Computed density, minimum direct gap and volume per atom for crystals of space group R3m

In a series of VASP 6.6.1 calculations with PBEsol, the density, minimum direct gap and volume per atom were determined for 13 crystals of space group R3m, and the table summarizes the outcome. The column giving the mean atomic mass is determined by the formula of each crystal rather than by the calculations.

\begin{tabular}{lrrrr}
\hline
crystal & density (g/cm³) & mean atomic mass (u) & minimum direct gap (eV) & volume per atom (Å³) \\
\hline
ZnCd4Se2S3 & 5.114 & 76.9 & 0.52 & 24.977 \\
Ga3InP4 & 4.352 & 56.0 & 1.01 & 21.363 \\
Pb2TeS & 6.299 & 143.5 & 1.20 & 37.835 \\
AgCSN & 3.187 & 41.5 & 2.52 & 21.619 \\
CuAuI2 & 7.318 & 128.6 & 0.25 & 29.177 \\
Mg2Zn2CdO5 & 4.881 & 37.2 & 0.59 & 12.648 \\
NaBiTe2 & 5.062 & 121.8 & 1.17 & 39.949 \\
WSiSn2O8 & 3.000 & 48.1 & 2.06 & 26.629 \\
GeSnTeS & 5.817 & 87.8 & 0.19 & 25.049 \\
Mg4Se3S & 3.016 & 45.8 & 2.54 & 25.204 \\
Ca2Zn3O5 & 4.263 & 35.6 & 1.25 & 13.879 \\
NaCoO2 & 5.028 & 28.5 & 0.88 & 9.405 \\
NaLiBrCl & 2.888 & 36.3 & 4.48 & 20.886 \\
\hline
\end{tabular}

Of all the crystals listed, NaBiTe2 shows the largest volume per atom (39.949 Å³) and NaCoO2 the smallest (9.405 Å³). On the whole, the mean atomic mass is higher where the volume per atom is larger, even if not every pair of crystals follows this pattern. An exception to the trend appears when WSiSn2O8 is compared with ZnCd4Se2S3. The volume per atom of WSiSn2O8, 26.629 Å³, is larger than that of ZnCd4Se2S3, 24.977 Å³, and still its mean atomic mass is lower, 48.1 u against 76.9 u. Splitting the table into the 3 crystals that contain tellurium and the rest, we obtain mean volume per atom values of 34.278 Å³ and 20.579 Å³, respectively.